Computed volume per atom and density for crystals that contain oxygen

For 11 crystals that contain oxygen, the volume per atom and density were calculated with PBE in VASP 6.6.1. The values are collected in the following table. The mean atomic mass requires no calculation, since it is determined by the formula alone.

| crystal | volume per atom (Å³) | mean atomic mass (u) | density (g/cm³) |
|---|---|---|---|
| AuBiO3 (P6_3/mmc) | 14.71 | 91 | 10.25 |
| PbO2 (Pnnm) | 14.84 | 80 | 8.93 |
| CeO2 (Imm2) | 13.60 | 57 | 7.01 |
| In8O11 (P1) | 13.87 | 58 | 6.90 |
| ZnGa2O2 (P4/mmm) | 13.08 | 47 | 6.01 |
| ScTi2O2 (P-3m1) | 12.00 | 35 | 4.78 |
| Mg2Zn3O (P6/mmm) | 16.27 | 43 | 4.43 |
| CdSb2O2 (R-3m) | 37.36 | 78 | 3.45 |
| Te3O7 (R-3m) | 24.76 | 49 | 3.32 |
| Mg2O5 (P-3m1) | 11.45 | 18 | 2.66 |
| Na3OF (Pm-3m) | 17.12 | 21 | 2.02 |

- Among these crystals, AuBiO3 has the highest density, at 10.25 g/cm³, and Na3OF the lowest, at 2.02 g/cm³.
- In general, a higher mean atomic mass goes with a higher density, although the trend is not strict.
- One counterexample is CdSb2O2, whose mean atomic mass of 78 u is higher than that of ZnGa2O2 (47 u). Its density of 3.45 g/cm³ is nevertheless lower than the 6.01 g/cm³ found for ZnGa2O2.
- CdSb2O2 has heavier atoms than ZnGa2O2, yet it is less dense. Its volume per atom is 37.36 Å³ against 13.08 Å³, and this accounts for the difference.